Using VASP 6.6.1 with PBE, the band gap, mean nearest-neighbour distance and surface energy were calculated for 16 films with (11-20) faces, and the results are collected below.

\begin{tabular}{lrrrrr}
\hline
crystal & crystal structure & film & band gap (eV) & mean nearest-neighbour distance (Å) & surface energy (J/m²) \\
\hline
ZnSnBi2(11-20) & R3m & 9.4 Å & 0.0 & 2.82 & 0.3 \\
ZnCd3HgTe5(11-20) & R3m & 9.2 Å & 1.2 & 2.77 & 0.2 \\
AuPdSn2(11-20) & P-3m1 & 4.2 Å & 0.0 & 2.72 & 0.6 \\
CdSnBiP(11-20) & R3m & 6.7 Å & 0.0 & 2.63 & 0.4 \\
Mg2AsI(11-20) & R3m & 4.5 Å & 1.9 & 2.58 & 0.3 \\
Zn3Cd2Te3Se2(11-20) & R3m & 4.4 Å & 2.1 & 2.55 & 0.2 \\
Cu2Au(11-20) & CdI2 type & 4.2 Å & 0.0 & 2.53 & 1.1 \\
Mg2SeS(11-20) & R3m & 10.3 Å & 2.8 & 2.46 & 0.5 \\
InCuSe2(11-20) & R3m & 8.3 Å & 0.3 & 2.46 & 0.3 \\
Al2InP3(11-20) & P3m1 & 8.0 Å & 1.5 & 2.38 & 0.7 \\
Zr3NbC4(11-20) & R-3m & 4.9 Å & 0.0 & 2.23 & 3.2 \\
HfTiC2(11-20) & R-3m & 4.8 Å & 0.0 & 2.17 & 3.6 \\
Nb2C(11-20) & CdI2 type & 4.7 Å & 0.0 & 2.10 & 2.9 \\
MgZrO3(11-20) & R3c & 8.0 Å & 3.6 & 2.01 & 1.4 \\
MgZnO2(11-20) & P-6m2 & 8.8 Å & 1.3 & 1.99 & 1.0 \\
CuScO2(11-20) & P6\_3/mmc & 4.9 Å & 2.0 & 1.89 & 1.1 \\
\hline
\end{tabular}

The mean nearest-neighbour distance ranges from 1.89 Å for CuScO2(11-20) to 2.82 Å for ZnSnBi2(11-20). A higher surface energy is, for the most part, accompanied by a smaller mean nearest-neighbour distance. The tendency does not hold for AuPdSn2(11-20) compared with InCuSe2(11-20). Although the surface energy of AuPdSn2(11-20) is higher, 0.6 J/m² as opposed to 0.3 J/m², its mean nearest-neighbour distance of 2.72 Å is larger than the 2.46 Å of InCuSe2(11-20).